Worked example: mean nearest-neighbour distance and Debye temperature of crystals that contain niobium

Here are 8 crystals that contain niobium together with their mean nearest-neighbour distance and Debye temperature. These values are calculated, not measured: the method is PBEsol, and the program is VASP.

```
crystal,structure,mean nearest-neighbour distance (Å),elastic Debye temperature (K)
NbGaO4,P2/c,1.9199,554.79
NbIrRu2,P4/mmm,2.7284,470.07
TaNbIn2O8,P2,1.9610,447.07
NbMo3N4,P-6m2,2.1603,780.91
NbGe,rock salt,2.5995,350.41
TaNbRuW,F-43m,2.7402,380.15
NbNiGe,P6_3mc,2.4592,440.34
NbPt,R-3m,2.8166,322.49
```

If we sort by Debye temperature, NbMo3N4 comes out on top with 780.91 K and NbPt ends up last with 322.49 K. Now compare mean nearest-neighbour distance with Debye temperature. On the whole, the crystals with a larger mean nearest-neighbour distance are the ones whose Debye temperature is lower. A departure from this is found for NbIrRu2 and NbNiGe. Although the mean nearest-neighbour distance of NbIrRu2 is larger (2.7284 Å versus 2.4592 Å), its Debye temperature is higher (470.07 K versus 440.34 K).